Below, 18 films that contain lutetium are compared by their mean nearest-neighbour distance and density of states near the Fermi level. Every entry is a calculated result, obtained with PBEsol in VASP.

| crystal | crystal structure | film | mean nearest-neighbour distance (Å) | DOS within 0.2 eV of the Fermi level (states/eV per atom) |
|---|---|---|---|---|
| Lu2Mg3Sc(11-20) | – | 10 Å, Sc at the surface | 3.143 | 1.589 |
| LuMg(11-20) | WC type | 8.2 Å | 3.217 | 1.559 |
| LuZrHf2(11-20) | P-6m2 | 8.1 Å | 3.028 | 1.185 |
| Lu2Y4C3(10-11) | – | 9 Å, Lu at the surface | 2.355 | 1.011 |
| LiLu2Pt(110) | Heusler | 9.6 Å | 2.876 | 0.860 |
| Lu3Sc2Se5(110) | – | 10 Å, Sc at the surface | 2.674 | 0.710 |
| LuAl3(0001) | P6_3/mmc | 9.2 Å | 2.826 | 0.640 |
| LuSe(110) | rock salt | 5.9 Å | 2.723 | 0.598 |
| LuNi2B2C(100) | I4/mmm | 3.4 Å | 1.794 | 0.508 |
| LuInCu2(110) | Heusler | 9.1 Å | 2.745 | 0.507 |
| Lu3Sn2Se5(110) | – | 10 Å, Sn at the surface | 2.778 | 0.478 |
| Lu2ScB6(11-20) | – | 10 Å, Sc at the surface | 2.011 | 0.459 |
| LuS(001) | rock salt | 10.6 Å | 2.622 | 0.458 |
| Lu2Al2SiGe(100) | Imm2 | 7.9 Å | 2.587 | 0.443 |
| Lu2ZrB6(11-20) | – | 10 Å, Zr at the surface | 2.032 | 0.428 |
| CeLu2Hf3N6(110) | – | 7 Å, Lu at the surface | 2.261 | 0.360 |
| LuSc2N3(10-10) | P-3m1 | 11.2 Å | 2.123 | 0.241 |
| LuTiN2(110) | P4/mmm | 8.9 Å | 2.134 | 0.229 |

The mean nearest-neighbour distance ranges from 1.794 Å for LuNi2B2C(100) to 3.217 Å for LuMg(11-20). The density of states near the Fermi level and the mean nearest-neighbour distance tend to increase together. The tendency does not hold for Lu2Y4C3(10-11) and Lu3Sn2Se5(110). Of the two, Lu2Y4C3(10-11) has the higher density of states near the Fermi level, at 1.011 states/eV per atom compared with 0.478 states/eV per atom. Its mean nearest-neighbour distance, however, is smaller: 2.355 Å compared with 2.778 Å. LuNi2B2C(100) and Lu2Al2SiGe(100) likewise do not follow the tendency. With 0.508 states/eV per atom, LuNi2B2C(100) has a higher density of states near the Fermi level than Lu2Al2SiGe(100), which reaches 0.443 states/eV per atom. The mean nearest-neighbour distance of LuNi2B2C(100) is nonetheless smaller, at 1.794 Å against 2.587 Å. With densities of states near the Fermi level of 0.459 states/eV per atom and 0.458 states/eV per atom, Lu2ScB6(11-20) and LuS(001) are close in density of states near the Fermi level. In mean nearest-neighbour distance they are far apart, at 2.011 Å and 2.622 Å.